### Films that contain titanium: calculated ionisation energy and minimum direct gap

Here we present ionisation energy and minimum direct gap for 10 films that contain titanium, all calculated with HSE06 in VASP 6.6.1. Before the calculations, the structures were relaxed using PBEsol.

```
crystal            crystal structure                     film  ionisation energy (eV)  minimum direct gap (eV)
Ti2Rh2AsP(110)                     –    8 Å, P at the surface                     4.2                    0.559
TiSnS4(110)                     Imma                    7.5 Å                     6.6                    1.403
TiSiO4(110)                     Imm2                    4.9 Å                     7.0                    1.706
BaTiSe3(11-20)                  P3m1                    6.8 Å                     5.5                    2.072
TiGeO4(010)                     Cmmm                    9.6 Å                     8.6                    2.305
TiO2(001)                   P4_2/mnm                    7.4 Å                     6.6                    3.201
Zr5Ti5Se2O18(100)                  –  10 Å, Se at the surface                     7.7                    3.473
Cs2TiCl6(111)                  Fm-3m                   11.8 Å                     7.6                    3.734
CaTiO3(001)                     Pnma                    8.0 Å                     7.1                    3.832
HfTiO4(100)                       C2                    9.7 Å                     8.7                    4.687
```

HfTiO4(100) shows the highest ionisation energy in the table, at 8.7 eV, while Ti2Rh2AsP(110) shows the lowest, at 4.2 eV. As a general tendency, the minimum direct gap is larger in crystals whose ionisation energy is higher. An exception appears for TiGeO4(010) and CaTiO3(001), where TiGeO4(010) has the higher ionisation energy (8.6 eV against 7.1 eV) but a smaller minimum direct gap (2.305 eV against 3.832 eV).